In the table, 6 crystals of four elements are listed together with their bulk modulus, effective electron mass, effective hole mass and density, obtained from r2SCAN calculations performed in the unnamed plane-wave code.

```
crystal     structure  bulk modulus (GPa)  electron mass (mₑ)  hole mass (mₑ)  density (g/cm³)
MgBiSbO6       P4_2nm                 162               0.249             1.5            6.960
SiGeSn2O8        P2/m                 243               0.264             1.4            6.287
AlGaIn2O6       P-6m2                 203               0.262             1.9            6.268
GaCdCuS3           Cm                  73               0.144             0.4            4.579
Y3ZnTlP4        P-43m                  42               0.635             0.8            4.035
Li2In2SeS3         C2                  39               0.300             0.6            3.674
```

The densities range from 3.674 g/cm³ for Li2In2SeS3 to 6.960 g/cm³ for MgBiSbO6. When the crystals are compared in pairs, the one with the higher density usually also has the higher bulk modulus. A counterexample is MgBiSbO6, whose density (6.960 g/cm³) is higher than that of SiGeSn2O8 (6.287 g/cm³) but whose bulk modulus (162 GPa) is lower than the value for SiGeSn2O8 (243 GPa). Averaged over the 3 crystals that contain oxygen, the density is 6.505 g/cm³. For the remaining crystals the mean is 4.096 g/cm³.